**Point defects in crystals that contain titanium: distance to the site's neighbours and change in volume per atom**

We calculate the distance to the site's neighbours and change in volume per atom of 9 point defects in crystals that contain titanium with PET-OMAD-S, using UPET 0.3.1, and collect the results in the table below.

| crystal | crystal structure | defect | mean distance to neighbours (Å) | change in volume (%) |
|---|---|---|---|---|
| TiIrO4 | Cmmm | Al-doped, cell of 24 atoms | 1.915 | -2.1 |
| Ti4V3MoN4 | Pmm2 | 12.5% S | 2.199 | 4.4 |
| Ti2TaWN4 | P3m1 | 4.17% O | 2.216 | 0.0 |
| Hf2Ti2WC5 | R3m | 6.67% B | 2.271 | 0.7 |
| TiMoN2 | P-6m2 | Sn-doped, cell of 36 atoms | 2.283 | 2.6 |
| ZrTi2C | P6_3/mmc | 25% P | 2.376 | 3.8 |
| Ti3Ga4Mo3 | Amm2 | 12.5% Si | 2.558 | -0.7 |
| TiAl6Mo | P4/mmm | W-doped, −1.2% biaxial strain in the (001) plane, cell of 32 atoms | 2.763 | -0.6 |
| Ti2GaN | P6_3/mmc | Sn-doped, cell of 32 atoms | 2.899 | 1.2 |

- The change in volume per atom does not follow the distance to the site's neighbours in any clear way here.
- Compare Ti4V3MoN4 with 12.5% S and Ti2TaWN4 with 4.17% O: almost equal in distance to the site's neighbours (2.199 Å, 2.216 Å), they part clearly in change in volume per atom (4.4 %, 0.0 %).
- For change in volume per atom, the values run between -2.1 % for Al-doped TiIrO4 and 4.4 % for Ti4V3MoN4 with 12.5% S.